# Computed density, mean nearest-neighbour distance and formation energy for crystals of space group Fd-3m that contain tellurium

Calculated values of density, mean nearest-neighbour distance and formation energy for 6 crystals of space group Fd-3m that contain tellurium are collected in the table. All calculations used r2SCAN and were run in VASP.

```
crystal	density (g/cm³)	mean nearest-neighbour distance (Å)	formation energy (eV/atom)
Al3Te4	5.0	2.7070	-0.390
MgHgTe2	7.2	3.0029	-0.436
Ga3Te4	5.9	2.7248	-0.216
In3Te4	5.9	2.9039	-0.360
SnTe2	6.1	2.9677	-0.125
GeSnTe2	6.3	3.0534	-0.122
```

Crystals with a larger mean nearest-neighbour distance tend to have a higher density as well. One departure from this trend concerns GeSnTe2 and MgHgTe2. Although the mean nearest-neighbour distance of GeSnTe2 is larger (3.0534 Å versus 3.0029 Å), its density is lower (6.3 g/cm³ versus 7.2 g/cm³). The smallest mean nearest-neighbour distance, 2.7070 Å, belongs to Al3Te4, and the largest, 3.0534 Å, to GeSnTe2.